Calculations with revPBE+D3(BJ), run in SIESTA, supplied the distance to the site's neighbours and change in volume per atom of the 7 point defects in crystals that contain zinc collected in the table below.

\begin{tabular}{lrrrr}
\hline
crystal & crystal structure & defect & mean distance to neighbours (Å) & change in volume (\%) \\
\hline
MgZn4O5 & I-4m2 & 25\% Al & 1.855 & -0.338 \\
ZnCdSe2 & P3m1 & As-doped, cell of 36 atoms & 2.443 & -0.411 \\
Mg7ZnO8 & P2/m & 12.5\% Cl & 2.569 & 15.154 \\
ZnCdTe2 & R3m & 25\% Al & 2.707 & -0.205 \\
ZnCdO2 & P3m1 & 11.1\% Mg & 2.029 & 0.025 \\
MgZn3O4 & P-4m2 & F-doped, cell of 32 atoms & 2.162 & 1.655 \\
ZnSb2O4 & P4\_2/mbc & Cu-doped, cell of 28 atoms & 2.103 & 0.339 \\
\hline
\end{tabular}

Of all the crystals listed, ZnCdTe2 with 25% Al has the largest distance to the site's neighbours, namely 2.707 Å, and MgZn4O5 with 25% Al the smallest, namely 1.855 Å. The change in volume per atom and the distance to the site's neighbours show no clear connection in this table.